# Calculated volume per atom and density of crystals that contain scandium

For 14 crystals that contain scandium, the volume per atom and density were calculated with PBE, using VASP, and are given below. The mean atomic mass was obtained from the formula of each crystal, not from the calculations.

| crystal | structure | volume per atom (Å³) | mean atomic mass (u) | density (g/cm³) |
|---|---|---|---|---|
| ScW | P4/mmm | 18.45 | 114 | 10.3 |
| ScTeI4 | P-6m2 | 63.26 | 113 | 3.0 |
| LuSc | rock salt | 29.44 | 110 | 6.2 |
| ScInTeSe | P3m1 | 28.97 | 92 | 5.2 |
| ScAs2 | fluorite | 22.69 | 65 | 4.8 |
| LaSc3S | Pm-3m | 25.27 | 61 | 4.0 |
| Sc3Cu2 | P-3m1 | 20.00 | 52 | 4.3 |
| ScGa3N2 | P4mm | 14.57 | 47 | 5.4 |
| Sc3B2Sb | P-6m2 | 21.05 | 46 | 3.7 |
| ScGaN | P4/mmm | 14.34 | 43 | 5.0 |
| Sc3S | P6_3/mmc | 19.17 | 42 | 3.6 |
| ScSi | R-3m | 19.39 | 37 | 3.1 |
| Sc3B2N | P4mm | 13.96 | 28 | 3.4 |
| ScH5 | P-43m | 7.97 | 8 | 1.7 |

No crystal in the table had a volume per atom above that of ScTeI4, which was 63.26 Å³, or below that of ScH5, which was 7.97 Å³. In most cases, a larger volume per atom went with a higher mean atomic mass. The tendency did not hold for LaSc3S and ScW. LaSc3S had a volume per atom of 25.27 Å³ and a mean atomic mass of 61 u, while ScW had 18.45 Å³ and 114 u, so the larger volume per atom came with the lower mean atomic mass. With PBE, volumes tend to come out slightly too large, and densities correspondingly slightly too low.